Calculated volume per atom and density for crystals that contain selenium

We calculated the volume per atom and density of 10 crystals that contain selenium with PBE, using the unnamed code. The table collects the results. The mean atomic mass is read off the formula. It is not an output of the calculations.

| crystal | structure | volume per atom (Å³) | density (g/cm³) | mean atomic mass (u) |
|---|---|---|---|---|
| BiAsSe | P4mm | 28.0 | 7.2 | 120.96 |
| MoSe3 | Cu3Au type | 19.4 | 7.1 | 83.22 |
| TiGaSe3 | P4/mmm | 21.6 | 5.4 | 70.90 |
| ZrPdSe3 | cubic perovskite | 27.8 | 5.2 | 86.91 |
| Si2Sb2Se | P6/mmm | 24.3 | 5.2 | 75.73 |
| SbSe4 | Cmmm | 31.0 | 4.7 | 87.53 |
| ScSbSe3 | P6/mmm | 31.7 | 4.2 | 80.73 |
| Be3Se2O | P3m1 | 13.9 | 4.0 | 33.50 |
| Ca2SeO | P4/mmm | 21.0 | 3.5 | 43.78 |
| Ca2Se | antifluorite | 29.1 | 3.0 | 53.04 |

The density ranges from 3.0 g/cm³ for Ca2Se up to 7.2 g/cm³ for BiAsSe. Crystals with a higher mean atomic mass mostly have a higher density too. Compare SbSe4 and TiGaSe3. The mean atomic mass of SbSe4 is higher, 87.53 u against 70.90 u, but its density is lower: 4.7 g/cm³ against 5.4 g/cm³. Why is SbSe4 less dense than TiGaSe3 when its atoms are heavier? Density is mean atomic mass divided by volume per atom, and the volume per atom of SbSe4 is 31.0 Å³, against 21.6 Å³ for TiGaSe3. That larger volume decides it.